For 11 crystals that contain barium, the refractive index, density, maximum zone-centre phonon frequency without LO shift and mean nearest-neighbour distance were calculated with PBEsol in VASP and collected in the table below.

```json
[
  {"crystal": "BaSO4 (Cmcm)", "long-wavelength refractive index": 1.618, "density (g/cm³)": 3.9, "max. phonon at Γ, no LO shift (cm⁻¹)": 1077.2, "mean nearest-neighbour distance (Å)": 1.686},
  {"crystal": "BaC2 (C2/m)", "long-wavelength refractive index": 1.929, "density (g/cm³)": 3.9, "max. phonon at Γ, no LO shift (cm⁻¹)": 1851.6, "mean nearest-neighbour distance (Å)": 1.820},
  {"crystal": "BaS3 (P-42_1m)", "long-wavelength refractive index": 2.578, "density (g/cm³)": 4.0, "max. phonon at Γ, no LO shift (cm⁻¹)": 456.3, "mean nearest-neighbour distance (Å)": 2.358},
  {"crystal": "Ba2CuClO2 (R-3m)", "long-wavelength refractive index": 1.947, "density (g/cm³)": 4.6, "max. phonon at Γ, no LO shift (cm⁻¹)": 645.2, "mean nearest-neighbour distance (Å)": 2.290},
  {"crystal": "Ba2SnS3 (P-3m1)", "long-wavelength refractive index": 2.665, "density (g/cm³)": 4.6, "max. phonon at Γ, no LO shift (cm⁻¹)": 236.1, "mean nearest-neighbour distance (Å)": 3.054},
  {"crystal": "BaCaZrTiO6 (F-43m)", "long-wavelength refractive index": 2.352, "density (g/cm³)": 5.2, "max. phonon at Γ, no LO shift (cm⁻¹)": 823.4, "mean nearest-neighbour distance (Å)": 2.147},
  {"crystal": "BaSrZr2O6 (Imm2)", "long-wavelength refractive index": 2.194, "density (g/cm³)": 5.9, "max. phonon at Γ, no LO shift (cm⁻¹)": 784.5, "mean nearest-neighbour distance (Å)": 2.195},
  {"crystal": "Ba2SrSeO6 (Fm-3m)", "long-wavelength refractive index": 2.045, "density (g/cm³)": 6.1, "max. phonon at Γ, no LO shift (cm⁻¹)": 721.2, "mean nearest-neighbour distance (Å)": 2.101},
  {"crystal": "BaLaAlO4 (I4mm)", "long-wavelength refractive index": 2.147, "density (g/cm³)": 6.5, "max. phonon at Γ, no LO shift (cm⁻¹)": 597.3, "mean nearest-neighbour distance (Å)": 2.123},
  {"crystal": "Ba2LaTaO6 (C2/m)", "long-wavelength refractive index": 2.178, "density (g/cm³)": 7.2, "max. phonon at Γ, no LO shift (cm⁻¹)": 772.6, "mean nearest-neighbour distance (Å)": 2.178},
  {"crystal": "Ba2HfPbO6 (I4/m)", "long-wavelength refractive index": 2.283, "density (g/cm³)": 8.5, "max. phonon at Γ, no LO shift (cm⁻¹)": 736.7, "mean nearest-neighbour distance (Å)": 2.216}
]
```

- The refractive index ranged from 1.618 for BaSO4 to 2.665 for Ba2SnS3.
- The crystals with the larger mean nearest-neighbour distance generally also had the higher refractive index.
- An exception was Ba2CuClO2: its mean nearest-neighbour distance of 2.290 Å was larger than the 2.147 Å of BaCaZrTiO6, yet its refractive index, 1.947, was lower than that of BaCaZrTiO6, 2.352.
- The 8 crystals that contain oxygen had a mean refractive index of 2.095, the others a mean of 2.391.

Some of these crystals exist only on paper, and calculations of this kind did not show whether all of them can be made.